### Screening of crystals of space group P-4m2 by volume per atom and heat capacity at 300 K

Using VASP 6.6.1 with PBEsol, we computed the volume per atom and heat capacity at 300 K for a set of 13 crystals of space group P-4m2, listed in the table that follows.

\begin{tabular}{lrr}
\hline
crystal & volume per atom (Å³) & isobaric heat capacity at 300 K (J/(K·mol of atoms)) \\
\hline
ZrTiNi2Sn2 & 17.79 & 24 \\
SiGe2Pb & 25.83 & 23 \\
MgCdTe2 & 33.79 & 24 \\
SiSnC2 & 12.88 & 16 \\
AlInP2 & 22.74 & 22 \\
Be2TeS & 17.92 & 20 \\
GaAlN2 & 10.91 & 17 \\
Mg2Ag2BiSb & 23.41 & 25 \\
Mg2NiAgSb2 & 20.23 & 24 \\
AlIn3Sb4 & 33.21 & 24 \\
TaSiC2 & 12.25 & 17 \\
ZnHgSe2 & 25.52 & 24 \\
MgCd3Te4 & 34.00 & 24 \\
\hline
\end{tabular}

The volume per atom spans from 10.91 Å³ for GaAlN2 up to 34.00 Å³ for MgCd3Te4. The volume per atom and the heat capacity at 300 K follow each other fairly well. A larger volume per atom usually means a higher heat capacity at 300 K. An exception to this trend shows up with SiGe2Pb and ZrTiNi2Sn2. Although SiGe2Pb has the larger volume per atom of the two (25.83 Å³ against 17.79 Å³), its heat capacity at 300 K is lower, at 23 J/(K·mol of atoms) against 24 J/(K·mol of atoms).